## Change in volume per atom, distance to the site's neighbours and density of states near the Fermi level for point defects in crystals that contain silicon

The table gives change in volume per atom, distance to the site's neighbours and density of states near the Fermi level for 10 point defects in crystals that contain silicon, calculated with PBE in VASP.

```
crystal,crystal structure,defect,change in volume (%),mean distance to neighbours (Å),DOS within 0.4 eV of the Fermi level (states/eV per atom)
TiTaSi4,Amm2,"Ga-doped, cell of 30 atoms",0.32,2.64,0.387
Ti2SiGe,Pmmm,25% Al,0.58,2.81,0.659
TiCoNiSi6,P3m1,4.17% Ga,0.75,2.58,0.319
CoNiSi4,R-3m,"Al-doped, cell of 24 atoms",0.91,2.56,0.235
Si2C,C2/m,6.25% As,1.38,2.15,0.194
NbWSi4,C2/m,12.5% Ga,1.79,2.70,0.307
Ti3TaSi8,Amm2,4.17% Sb,2.31,2.71,0.397
TiTaSi2,Immm,"Sb-doped, +1% biaxial strain in the (010) plane, cell of 32 atoms",2.45,2.99,0.525
Ni3PtSi8,P4/mmm,"Pd-doped, cell of 24 atoms",2.57,2.49,0.306
Ni3PdSi4,Pm,16.7% Pt,3.18,2.62,0.312
```

A higher density of states near the Fermi level tends to go with a larger distance to the site's neighbours, though not in every case. One exception: TiCoNiSi6 with 4.17% Ga has a higher density of states near the Fermi level than NbWSi4 with 12.5% Ga, 0.319 states/eV per atom against 0.307 states/eV per atom, but a smaller distance to the site's neighbours, 2.58 Å against 2.70 Å.